**Computed outward shift of the neighbours and maximum shift of a host atom for point defects in crystals that contain scandium**

The table lists outward shift of the neighbours and maximum shift of a host atom for 8 point defects in crystals that contain scandium, all computed with MACE-MPA-0+D3(BJ) in MACE.

| crystal | crystal structure | defect | mean outward shift of neighbours (Å) | max. shift of a host atom (Å) |
|---|---|---|---|---|
| ScAl2GaO6 | Cm | Al vacancy (site 2 of 2), cell of 29 atoms | 0.11 | 0.29 |
| Sc2TaNbO8 | P2 | Sc vacancy (site 2 of 2), cell of 23 atoms | 0.08 | 0.23 |
| Ba2ScTaO6 | P4/mmm | Ba vacancy, cell of 29 atoms | 0.07 | 0.13 |
| Sr2ScNbO6 | I4/m | O vacancy (6-fold site), cell of 29 atoms | 0.07 | 0.11 |
| ScGaCu2O4 | P-3m1 | Cu vacancy, cell of 31 atoms | 0.06 | 0.09 |
| Y2ScInN4 | Pmmm | Sc-on-Y antisite, cell of 32 atoms | -0.07 | 0.08 |
| YSc2N3 | Pmmm | Sc-on-Y antisite, cell of 24 atoms | -0.06 | 0.07 |
| ScBiTeO2 | Fmm2 | Bi-on-Te antisite, −2% biaxial strain in the (110) plane, cell of 25 atoms | 0.00 | 0.04 |

- A larger maximum shift of a host atom usually goes with a larger outward shift of the neighbours.
- The Sc-on-Y antisite in Y2ScInN4 and the Bi-on-Te antisite in ScBiTeO2 go against this: the Sc-on-Y antisite in Y2ScInN4 has the larger maximum shift of a host atom (0.08 Å vs 0.04 Å), yet its outward shift of the neighbours is smaller (-0.07 Å vs 0.00 Å).
- At 0.11 Å, the outward shift of the neighbours of the Al vacancy in ScAl2GaO6 is the largest here. The outward shift of the neighbours of the Sc-on-Y antisite in Y2ScInN4, -0.07 Å, is the smallest.